Table of density and volume per atom for crystals of space group P3m1

I used UPET with PET-OMat-S+D3(BJ) to calculate the density and volume per atom for 12 crystals of space group P3m1. The table gives the values I obtained. I did not calculate the mean atomic mass, since it can be worked out from the chemical formula alone.

| crystal | density (g/cm³) | volume per atom (Å³) | mean atomic mass (u) |
|---|---|---|---|
| CaPb2I6 | 5.5 | 41.033 | 135 |
| In8Te4Se3S | 5.5 | 31.780 | 106 |
| Ga2TeSe | 5.3 | 27.101 | 87 |
| Cd2SeS | 5.2 | 26.908 | 84 |
| Zr2Sn3Se5S5 | 5.1 | 23.853 | 73 |
| Zn3HgSeS3 | 5.5 | 21.759 | 71 |
| ZrSnSeS3 | 4.7 | 22.835 | 64 |
| Zn2BrCl3 | 3.9 | 22.244 | 53 |
| GaB2As3 | 5.3 | 16.389 | 53 |
| SiGeP2 | 3.0 | 22.812 | 41 |
| YAl2GaN4 | 4.5 | 12.409 | 34 |
| Be3CdS4 | 3.4 | 16.349 | 33 |

Of all the crystals in the table, CaPb2I6 has the largest volume per atom (41.033 Å³) and YAl2GaN4 the smallest (12.409 Å³). When I compared the volume per atom with the mean atomic mass, a larger volume per atom was most of the time linked to a higher mean atomic mass. For SiGeP2 and Zn3HgSeS3, the relation is reversed. The volume per atom of SiGeP2 is larger (22.812 Å³ against 21.759 Å³), but its mean atomic mass is lower (41 u against 71 u). For the 3 crystals that contain gallium, I got a mean volume per atom of 18.633 Å³, compared with 25.508 Å³ for all other crystals in the table.